For this exercise, the shear modulus, longitudinal speed of sound and elastic constant C13 of 13 crystals of space group P-62m were calculated with PET-OMat-S, using UPET, and collected in the table below.

| crystal | shear modulus (GPa) | longitudinal speed of sound (km/s) | C13 (GPa) |
|---|---|---|---|
| NiIrSi | 75.4 | 5.2 | 198.6 |
| NbCoB | 137.0 | 7.3 | 191.8 |
| NiRu2 | 117.1 | 6.1 | 173.4 |
| Ta6Si2Ge | 84.3 | 4.8 | 158.7 |
| VCoSi | 99.0 | 7.2 | 154.6 |
| TiCrB | 120.1 | 8.1 | 134.9 |
| Hf6Ga2Mo | 28.4 | 3.5 | 107.2 |
| ZrTiSi | 70.4 | 6.5 | 95.3 |
| Zr6GaTe2 | 46.6 | 4.8 | 77.3 |
| Fe6SiSn2 | 28.1 | 4.4 | 75.2 |
| LiLaNi | 18.2 | 3.5 | 39.0 |
| Hf3As2S3 | 36.6 | 4.3 | 29.9 |
| Li6CoSn2 | 17.7 | 4.0 | 11.2 |

Reading down the column, we found the highest shear modulus for NbCoB (137.0 GPa) and the lowest shear modulus for Li6CoSn2 (17.7 GPa). Crystals with a higher shear modulus mostly had a higher longitudinal speed of sound as well, though the tendency was not strict. This did not hold for Ta6Si2Ge and ZrTiSi. Although the shear modulus was higher for Ta6Si2Ge (84.3 GPa) than for ZrTiSi (70.4 GPa), the longitudinal speed of sound of Ta6Si2Ge (4.8 km/s) was lower than that of ZrTiSi (6.5 km/s).